# The maximum shift of a host atom and outward shift of the neighbours of point defects in crystals that contain arsenic

The table below gives the maximum shift of a host atom and outward shift of the neighbours of 13 point defects in crystals that contain arsenic. All values come from PBEsol calculations carried out in VASP.

| crystal | crystal structure | defect | max. shift of a host atom (Å) | mean outward shift of neighbours (Å) |
|---|---|---|---|---|
| GaInAs2 | R3m | In-on-Ga antisite, cell of 28 atoms | 0.14 | 0.14 |
| Ga3SbAsP | P3m1 | Ga-on-As antisite, cell of 24 atoms | 0.05 | -0.04 |
| Al3Ga2As2P3 | R3m | Al vacancy (next to 4 As), cell of 29 atoms | 0.32 | -0.31 |
| Al6As5P | Cm | Al-on-As antisite (site 2 of 3), cell of 36 atoms | 0.15 | 0.10 |
| Al3InAs3P | Pm | Al-on-P antisite, cell of 32 atoms | 0.16 | 0.15 |
| LiMnAs | P4/nmm | Mn vacancy, cell of 23 atoms | 0.12 | -0.03 |
| In3AsP2 | I-4m2 | P-on-As antisite, cell of 30 atoms | 0.06 | -0.06 |
| NbSiAs | P4/nmm | Nb vacancy, cell of 23 atoms | 0.08 | -0.03 |
| GaIn2As2P | P3m1 | In-on-As antisite (next to 4 In), cell of 24 atoms | 0.24 | 0.12 |
| Ga3In2As5 | R3m | In-on-As antisite (site 1 of 5), cell of 30 atoms | 0.27 | 0.11 |
| GaIn2SbAs2 | P3m1 | Sb-on-As antisite (site 2 of 4), cell of 36 atoms | 0.14 | 0.13 |
| Al3Ga4As7 | C2 | Ga vacancy (site 1 of 2), cell of 27 atoms | 0.34 | -0.29 |
| AlGa2As3 | P3m1 | Al vacancy, +3% biaxial strain in the (0001) plane, cell of 23 atoms | 0.31 | -0.13 |

In this table the outward shift of the neighbours and the maximum shift of a host atom show no clear relation. If we separate the 6 crystals that contain indium from the rest, their mean outward shift of the neighbours is 0.10 Å, against -0.10 Å for the remainder.